**Point defects in crystals that contain aluminium and their calculated change in volume per atom and distance to the site's neighbours**

Calculations with PET-OMAD-S in UPET supply the change in volume per atom and distance to the site's neighbours of 13 point defects in crystals that contain aluminium, and these values make up the table below.

```json
[
  {"crystal": "LuAl2", "crystal structure": "cubic Laves", "defect": "Sr-doped, cell of 24 atoms", "change in volume (%)": 2.39, "mean distance to neighbours (Å)": 3.2851},
  {"crystal": "Nb2AlC", "crystal structure": "P6_3/mmc", "defect": "Cd-doped, cell of 32 atoms", "change in volume (%)": 0.94, "mean distance to neighbours (Å)": 3.0049},
  {"crystal": "TiAl", "crystal structure": "Pmmm", "defect": "In-doped, cell of 24 atoms", "change in volume (%)": 1.62, "mean distance to neighbours (Å)": 2.9064},
  {"crystal": "Zn2Al5", "crystal structure": "C2/m", "defect": "4% Ge", "change in volume (%)": 0.35, "mean distance to neighbours (Å)": 2.8298},
  {"crystal": "Al3CuAg2", "crystal structure": "P3m1", "defect": "Zn-doped, cell of 24 atoms", "change in volume (%)": -0.42, "mean distance to neighbours (Å)": 2.8057},
  {"crystal": "Al2Ga3Sb5", "crystal structure": "I-4m2", "defect": "20% Bi", "change in volume (%)": 1.91, "mean distance to neighbours (Å)": 2.7204},
  {"crystal": "Al4Sb3P", "crystal structure": "Cm", "defect": "16.7% Te", "change in volume (%)": 0.07, "mean distance to neighbours (Å)": 2.7195},
  {"crystal": "AlSb", "crystal structure": "zinc blende", "defect": "Sn-doped, cell of 32 atoms", "change in volume (%)": 0.34, "mean distance to neighbours (Å)": 2.6288},
  {"crystal": "AlGa2Sb2P", "crystal structure": "P3m1", "defect": "Zn-doped, cell of 24 atoms", "change in volume (%)": -0.78, "mean distance to neighbours (Å)": 2.5669},
  {"crystal": "AlGaSbAs", "crystal structure": "P3m1", "defect": "Zn-doped, cell of 48 atoms", "change in volume (%)": -0.26, "mean distance to neighbours (Å)": 2.5388},
  {"crystal": "Al4CuPt3", "crystal structure": "R3", "defect": "Co-doped, cell of 32 atoms", "change in volume (%)": -0.73, "mean distance to neighbours (Å)": 2.5000},
  {"crystal": "AlGaNi2", "crystal structure": "P4/mmm", "defect": "25% Si", "change in volume (%)": -0.92, "mean distance to neighbours (Å)": 2.3711},
  {"crystal": "Al2CuAgTe4", "crystal structure": "I-4", "defect": "P-doped, cell of 32 atoms", "change in volume (%)": -2.24, "mean distance to neighbours (Å)": 2.3203}
]
```

The distance to the site's neighbours is largest for Sr-doped LuAl2, which reaches 3.2851 Å, and smallest for P-doped Al2CuAgTe4, which has 2.3203 Å. A general tendency may be observed here: the larger the distance to the site's neighbours, the larger, as a rule, the change in volume per atom. The tendency does not hold in every case. Compare Zn-doped Al3CuAg2 and Sn-doped AlSb: the former has the larger distance to the site's neighbours (2.8057 Å against 2.6288 Å), but its change in volume per atom is smaller (-0.42 % against 0.34 %).